Calculated maximum atomic spin moment and density of states near the Fermi level for point defects in crystals that contain sulfur

For 12 point defects in crystals that contain sulfur, we calculated the maximum atomic spin moment and density of states near the Fermi level with PBE, using VASP. The results are collected in the following table.

```
crystal    crystal structure                                             defect  max. spin moment of an atom (μB)  DOS within 0.4 eV of the Fermi level (states/eV per atom)
MnCu2SnS4              I-42m                                             25% Mg                             4.023                                                      0.218
Ta4MnS8             P6_3/mmc  Mn-on-Ta antisite (site 2 of 2), cell of 26 atoms                             3.932                                                      0.272
Cr2CuS4               spinel                         Zn-doped, cell of 28 atoms                             2.760                                                      0.351
FeCu2GeS4              I-42m                         Al-doped, cell of 32 atoms                             3.211                                                      0.365
V2In2S3O3                 C2                                           16.7% Cl                             1.923                                                      0.415
In2FeS4               spinel                                           12.5% Co                             3.279                                                      0.420
MnS2                    Pa-3                                             25% Fe                             1.177                                                      0.448
Cr2FeS4               spinel                        S vacancy, cell of 27 atoms                             3.020                                                      0.501
FeNiSb2S2                 Pm                       Fe vacancy, cell of 23 atoms                             0.089                                                      0.521
TiCrS4                  Cmmm                       Ti vacancy, cell of 23 atoms                             2.077                                                      0.607
Fe2S3                   R-3c                   H interstitial, cell of 31 atoms                             0.689                                                      0.660
Cs2TiPS                 Pmmm                         Se-doped, cell of 25 atoms                             1.111                                                      0.684
```

Se-doped Cs2TiPS has the highest density of states near the Fermi level of all entries (0.684 states/eV per atom), while MnCu2SnS4 with 25% Mg has the lowest (0.218 states/eV per atom). Crystals with a higher density of states near the Fermi level mostly have a smaller maximum atomic spin moment.

In2FeS4 with 12.5% Co and Zn-doped Cr2CuS4 go against this tendency. With a density of states near the Fermi level of 0.420 states/eV per atom, In2FeS4 with 12.5% Co is above Zn-doped Cr2CuS4 (0.351 states/eV per atom), while the maximum atomic spin moment of In2FeS4 with 12.5% Co, 3.279 μB, is larger than that of Zn-doped Cr2CuS4, 2.760 μB. Among the entries, 3 crystals contain copper. Their density of states near the Fermi level averages 0.311 states/eV per atom, and that of the other crystals 0.503 states/eV per atom.